### Calculated volume per atom and density for crystals of two elements

The table lists the volume per atom and density of 12 crystals of two elements, calculated with non-SCC DFTB in DFTB+. Unlike the other columns, the mean atomic mass follows directly from the formula.

| crystal | structure | mean atomic mass (u) | volume per atom (Å³) | density (g/cm³) |
|---|---|---|---|---|
| SiO2 | Imma | 20.03 | 17.872 | 1.86 |
| SiO2 | I4/mmm | 20.03 | 16.682 | 1.99 |
| SiO2 | Cmce | 20.03 | 16.464 | 2.02 |
| SiO2 | Fd-3m | 20.03 | 16.216 | 2.05 |
| SiO2 | Cc | 20.03 | 14.302 | 2.33 |
| SiO2 | Pccn | 20.03 | 13.050 | 2.55 |
| SiO2 | P6_422 | 20.03 | 13.018 | 2.55 |
| SiC | Amm2 | 20.05 | 11.328 | 2.94 |
| SiC | P-6m2 | 20.05 | 11.030 | 3.02 |
| SiC2 | P-3m1 | 17.37 | 9.330 | 3.09 |
| Si3N4 | P6_3/m | 20.04 | 10.465 | 3.18 |
| SiO2 | P4_2/mnm | 20.03 | 7.480 | 4.45 |

As a rule, the density is lower where the volume per atom is larger, with some exceptions. Si3N4 runs against this: its volume per atom is larger than that of SiC2 (10.465 Å³ against 9.330 Å³), yet its density is higher (3.18 g/cm³ against 3.09 g/cm³). SiO2 (Imma) has the largest volume per atom in the table (17.872 Å³). The smallest belongs to SiO2 (P4_2/mnm) (7.480 Å³).